This entry collects elastic constant C44 and longitudinal speed of sound of 8 crystals with the Heusler structure, each obtained with PBEsol in Quantum ESPRESSO.

| crystal | C44 (GPa) | longitudinal speed of sound (km/s) |
|---|---|---|
| VAlFe2 | 145.6 | 7.90 |
| VGaFe2 | 142.4 | 7.06 |
| RuWMo2 | 118.5 | 5.70 |
| Ga2CoRu | 109.4 | 5.91 |
| TiAlNi2 | 106.3 | 6.51 |
| VInFe2 | 90.1 | 6.09 |
| ZrInNi2 | 77.5 | 5.17 |
| V2WMo | 50.4 | 5.57 |

The longitudinal speed of sound tends to follow the elastic constant C44: a higher elastic constant C44 usually comes with a higher longitudinal speed of sound. RuWMo2 and TiAlNi2 go against this tendency: RuWMo2 has the higher elastic constant C44 (118.5 GPa against 106.3 GPa), yet its longitudinal speed of sound is lower (5.70 km/s against 6.51 km/s). In VAlFe2 7.90 km/s, VGaFe2 7.06 km/s, VInFe2 6.09 km/s, one element moves down its group and the longitudinal speed of sound falls throughout.